The table lists distance to the site's neighbours and density of states near the Fermi level for 11 point defects in crystals that contain nitrogen, all calculated with PBE in Quantum ESPRESSO 7.5.

| crystal | crystal structure | defect | mean distance to neighbours (Å) | DOS within 0.4 eV of the Fermi level (states/eV per atom) |
|---|---|---|---|---|
| Al2PN | R-3m | 25% C | 2.1115 | 0.20 |
| HfTiN2 | P4/mmm | C-doped, cell of 32 atoms | 2.1911 | 0.40 |
| TaN | P6_3/mmc | W-doped, cell of 32 atoms | 2.1914 | 0.25 |
| HfNbN2 | P-6m2 | 25% Ta | 2.2072 | 0.36 |
| TiNb3N4 | P-6m2 | 6.25% C | 2.2286 | 0.42 |
| Hf3TiN4 | R-3m | 6.25% C | 2.2545 | 0.33 |
| ZrTi3N4 | Cmmm | O-doped, cell of 32 atoms | 2.2702 | 0.42 |
| TaW2N3 | P-6m2 | S-doped, cell of 24 atoms | 2.3625 | 0.41 |
| ZrNbN2 | P-3m1 | Se-doped, cell of 32 atoms | 2.4537 | 0.33 |
| Ta2Nb4CN2 | C2 | 8.33% Pb | 2.4718 | 0.43 |
| Ti2AlN | P6_3/mmc | Pb-doped, cell of 32 atoms | 2.9534 | 0.46 |

On the whole, a higher density of states near the Fermi level went with a larger distance to the site's neighbours in this table. The comparison of TiNb3N4 with 6.25% C with Se-doped ZrNbN2 ran the other way. With 0.42 states/eV per atom against 0.33 states/eV per atom, TiNb3N4 with 6.25% C had the higher density of states near the Fermi level, yet its distance to the site's neighbours of 2.2286 Å was smaller than the 2.4537 Å of Se-doped ZrNbN2. Another exception was found for C-doped HfTiN2 and Hf3TiN4 with 6.25% C. The density of states near the Fermi level of C-doped HfTiN2 was higher (0.40 states/eV per atom against 0.33 states/eV per atom for Hf3TiN4 with 6.25% C), but its distance to the site's neighbours of 2.1911 Å was smaller than the 2.2545 Å of Hf3TiN4 with 6.25% C. Of the crystals listed, Pb-doped Ti2AlN had the highest density of states near the Fermi level, 0.46 states/eV per atom, and Al2PN with 25% C the lowest density of states near the Fermi level, 0.20 states/eV per atom.